Values of band gap, electron affinity and ionisation energy for a set of films that contain oxygen

All values in the table come from PBEsol calculations in CP2K, and they cover the band gap, electron affinity and ionisation energy of 9 films that contain oxygen. For the geometries, I used structures relaxed with r2SCAN.

```
crystal,crystal structure,film,band gap (eV),electron affinity (eV),ionisation energy (eV)
In2O3(0001),R-3c,7.3 Å,1.532,5.090,6.622
TaVO5(010),P2_1/m,3.7 Å,1.828,5.080,6.908
Ag2O(111),Pn-3m,10.9 Å,0.297,4.824,5.121
AlInCu2O4(10-10),P-3m1,5.3 Å,0.463,4.540,5.004
ZrHfO4(010),Pc,10.5 Å,4.045,3.083,7.127
HfO2(001),P4_2/mnm,6.4 Å,4.235,2.202,6.437
BaSrO2(11-20),P-6m2,5.5 Å,0.931,1.313,2.244
CsO(010),Immm,9.5 Å,0.781,1.134,1.916
ScTaO4(010),P-1,10.2 Å,2.761,0.962,3.722
```

Looking at electron affinity, In2O3(0001) comes out highest at 5.090 eV and ScTaO4(010) lowest at 0.962 eV. Broadly speaking, a crystal with a larger electron affinity also has a higher ionisation energy, but the pattern is not strict. Against this, In2O3(0001) has a larger electron affinity than ZrHfO4(010) (5.090 eV against 3.083 eV), while its ionisation energy is lower: 6.622 eV against 7.127 eV. Likewise, AlInCu2O4(10-10) has a larger electron affinity than HfO2(001), 4.540 eV against 2.202 eV, but a lower ionisation energy, 5.004 eV against 6.437 eV.